Calculated values only: formation energy and volume per atom of 12 crystals that contain manganese, obtained with SIESTA 5.4.2 at the LDA level.

```
crystal    structure  formation energy (eV/atom)  volume per atom (Å³)
CaMnO3          Pnma                       -2.77                   9.9
V2MnNiO7          C2                       -2.28                  11.2
MnZnCdS3        Imm2                       -0.59                  21.1
Mn2CrSi      Heusler                       -0.41                  10.4
Mn2ReSi      Heusler                       -0.24                  11.4
YMn2Al3       P6/mmm                       -0.24                  16.0
Mn3Pt2Re3      P-6m2                       -0.18                  13.0
Mn6AlSnC2     P4/mmm                       -0.15                  10.8
MnNi2Sn      Heusler                       -0.06                  12.8
MnNi3          P-6m2                        0.02                  10.0
Mn2WSn       Heusler                        0.14                  13.4
MnCoPd2         C2/m                        0.15                  12.9
```

Between CaMnO3 (9.9 Å³) and MnZnCdS3 (21.1 Å³) lies the whole spread of volume per atom in this table. Within this set, the volume per atom cannot be read off from the formation energy.